**Crystals of space group P4/mmm: minimum direct gaps**

The table lists the minimum direct gaps of 8 crystals of space group P4/mmm, calculated with HSE06 in the unnamed code. Structures: relaxed with PBE before these calculations. Unlike the other columns, the mean atomic mass follows directly from the formula.

| crystal | minimum direct gap (eV) | mean atomic mass (u) |
|---|---|---|
| Ba2ZrTiO6 | 3.8 | 51 |
| KTi2AlO6 | 2.7 | 26 |
| CaHf2PbO6 | 4.2 | 70 |
| BaHfAl2O6 | 4.0 | 47 |
| Sr2TiSnO6 | 3.8 | 44 |
| KScTi2O6 | 3.3 | 28 |
| Sr2GaSbO6 | 2.5 | 46 |
| CaAg2IN | 2.1 | 79 |

In this set, the minimum direct gap is no guide to the mean atomic mass. The largest minimum direct gap belongs to CaHf2PbO6, at 4.2 eV. The smallest minimum direct gap belongs to CaAg2IN, at 2.1 eV.